Table of minimum direct gap and electron affinity for films with (100) faces

For 10 films with (100) faces I calculated the minimum direct gap and electron affinity with HSE06@PBE, running the calculations in GPAW 26.7.0. The table lists the results. The geometries were relaxed with PBE in a separate step before I ran these calculations.

\begin{tabular}{lrrrr}
\hline
crystal & crystal structure & film & minimum direct gap (eV) & electron affinity (eV) \\
\hline
ZrHfO4(100) & I-4m2 & 6.0 Å & 5.81 & 2.120 \\
MgSiO3(100) & C2/m & 12.6 Å & 6.47 & 2.776 \\
AlGa2Sb2As(100) & Imm2 & 8.6 Å & 1.04 & 3.951 \\
ZrSiO4(100) & I-4m2 & 7.5 Å & 5.28 & 2.249 \\
AlGa2As3(100) & Imm2 & 6.1 Å & 1.49 & 4.571 \\
Na3HF2(100) & C2/m & 5.0 Å & 4.42 & 0.931 \\
Na5I2Cl3(100) & C2/m & 18.4 Å & 4.47 & 2.759 \\
GaInTeSe(100) & C2 & 12.7 Å & 1.46 & 4.150 \\
Si5Ge(100) & I-4m2 & 5.9 Å, H-capped & 2.20 & 3.009 \\
AlBiO3(100) & C2/m & 11.8 Å & 3.78 & 3.238 \\
\hline
\end{tabular}

As a rule, the electron affinity is smaller where the minimum direct gap is larger, though not in every case. MgSiO3(100) has a larger minimum direct gap than Na3HF2(100) (6.47 eV against 4.42 eV), yet its electron affinity is larger (2.776 eV against 0.931 eV). I see the same kind of exception for AlGa2As3(100) and AlGa2Sb2As(100). With 1.49 eV, AlGa2As3(100) has a larger minimum direct gap than AlGa2Sb2As(100) with 1.04 eV, but its electron affinity of 4.571 eV is larger than the 3.951 eV of AlGa2Sb2As(100). The minimum direct gap is largest for MgSiO3(100), at 6.47 eV, and smallest for AlGa2Sb2As(100), at 1.04 eV.